**Calculated Young's modulus, mean nearest-neighbour distance and Poisson's ratio of crystals of space group Immm**

This section treats 19 crystals of space group Immm. The table gives their Young's modulus, mean nearest-neighbour distance and Poisson's ratio, each computed with PET-MAD-S 1.6 in UPET.

```
crystal    Young's modulus (GPa)  mean nearest-neighbour distance (Å)  Poisson's ratio
Ti3V2N5                   339.15                               2.0867           0.2956
Ta2NbC3                   347.88                               2.2205           0.2627
VPd2                      206.65                               2.6696           0.3131
Nb2VC3                    392.46                               2.1650           0.2415
Y2InN3                    246.80                               2.3864           0.2576
Cd3Se2S                    84.11                               2.7682           0.2980
Rb2CdI3Cl                  16.90                               3.0800           0.3231
Y3SeS2                     98.09                               2.7658           0.3096
Ba3Al2In2                  38.98                               3.1088           0.2564
Y2In3N5                   238.34                               2.3449           0.2530
Hf2TaC3                   396.73                               2.2648           0.2189
Ta2VC3                    394.25                               2.1624           0.2373
WMo3Si8                   410.42                               2.5755           0.1453
Sc2AlN3                   399.58                               2.1142           0.1848
ZrTi4N5                   368.96                               2.1272           0.2485
AlIn2N3                   307.11                               2.1625           0.2536
AlRu3                     319.70                               2.5200           0.2816
Na9Sb2P                    37.26                               3.0253           0.2200
BaCa2F6                    80.47                               2.4033           0.3208
```

The table shows a general tendency for the Poisson's ratio to drop as the Young's modulus grows. Compare Ti3V2N5 with Na9Sb2P. The Young's modulus of Ti3V2N5 is higher (339.15 GPa against 37.26 GPa), while its Poisson's ratio is higher (0.2956 against 0.2200). Among these crystals, Rb2CdI3Cl has the highest Poisson's ratio, 0.3231, and WMo3Si8 the lowest, 0.1453.